## Work function, surface energy and density of states near the Fermi level of films with (100) faces

For 16 films with (100) faces, work function, surface energy and density of states near the Fermi level were calculated with LDA using GPAW. The results are listed below.

```
crystal         crystal structure    film  work function (eV)  surface energy (J/m²)  DOS within 0.2 eV of the Fermi level (states/eV per atom)
CuH2(100)                  rutile  12.5 Å                 5.3                    0.3                                                       0.14
PdSe2(100)                   Pa-3   6.2 Å                 5.2                    0.4                                                       0.25
CaZnBeGe2(100)             P4/nmm   8.1 Å                 4.2                    1.1                                                       0.26
Cu3Sn(100)                   Pmmn   4.2 Å                 4.8                    1.2                                                       0.50
TiGe2(100)                   Fddd   4.9 Å                 4.9                    1.3                                                       0.53
NiAs2(100)                   Pnnm  11.7 Å                 5.0                    1.6                                                       0.31
Ta5VC6(100)                  C2/m  13.2 Å                 3.9                    1.7                                                       0.32
PdPtSi2(100)               Pmn2_1   7.1 Å                 5.0                    1.8                                                       0.38
NbMoAs2(100)                 Imm2   6.7 Å                 4.6                    2.3                                                       0.89
WMoSi4(100)                  Cmmm   6.7 Å                 4.5                    2.5                                                       0.63
W3Si4Ge2(100)                C2/m   5.9 Å                 5.1                    2.6                                                       0.44
TaNbAsP(100)                 Imm2   6.7 Å                 4.9                    2.8                                                       0.65
HfSi(100)                    Pnma  17.0 Å                 3.1                    2.8                                                       0.44
Nb2W2Mo(100)                 C2/m  12.9 Å                 3.9                    3.1                                                       0.63
NbW(100)                     Cmmm  11.2 Å                 4.2                    3.8                                                       1.17
W3Mo2(100)                   C2/m  12.8 Å                 4.6                    3.8                                                       0.74
```

Density of states near the Fermi level generally follows surface energy: crystals whose surface energy is higher mostly have a higher density of states near the Fermi level. An exception: HfSi(100) has a surface energy of 2.8 J/m² against 2.3 J/m² for NbMoAs2(100), so the higher value, but a density of states near the Fermi level of 0.44 states/eV per atom against 0.89 states/eV per atom, which is lower. The 4 entries that contain niobium have an average density of states near the Fermi level of 0.83 states/eV per atom, compared with 0.41 states/eV per atom for all other entries. NbW(100) has the highest density of states near the Fermi level, 1.17 states/eV per atom, and CuH2(100) the lowest, 0.14 states/eV per atom.